# Table of minimum direct gap and mean nearest-neighbour distance for films that contain niobium

The table covers 13 films that contain niobium. Each row gives the minimum direct gap and mean nearest-neighbour distance as calculated with PBE in Quantum ESPRESSO.

| crystal | crystal structure | film | minimum direct gap (eV) | mean nearest-neighbour distance (Å) |
|---|---|---|---|---|
| NbBO4(110) | I4_1/amd | 8.9 Å | 2.6 | 1.5755 |
| NbSi2BiO8(100) | I-4m2 | 10.3 Å | 1.8 | 1.7346 |
| NbVO5(010) | Cm | 3.7 Å | 2.3 | 1.7436 |
| NbAlO4(100) | C2/m | 5.8 Å | 3.8 | 1.8562 |
| TaNbO5(010) | Cm | 5.8 Å | 2.6 | 1.8728 |
| LiNbO3(11-20) | R3c | 10.4 Å | 3.2 | 1.8840 |
| Li2TaNbO6(010) | Amm2 | 13.3 Å | 3.3 | 1.8978 |
| Nb3N5(001) | Cmcm | 5.2 Å | 0.5 | 1.9360 |
| YNbO4(010) | Imm2 | 9.9 Å | 3.4 | 1.9479 |
| Y2ScNbO7(010) | Cm | 9.6 Å | 3.8 | 1.9586 |
| LaNbO4(001) | I4_1/a | 8.8 Å | 4.0 | 1.9634 |
| LiNbO2(11-20) | P6_3/mmc | 7.3 Å | 0.4 | 1.9894 |
| Ba2YNbO6(110) | Fm-3m | 6.0 Å | 2.3 | 2.1236 |

The extremes of the minimum direct gap are LaNbO4(001) at 4.0 eV and LiNbO2(11-20) at 0.4 eV. There is no clear trend between the mean nearest-neighbour distance and the minimum direct gap here.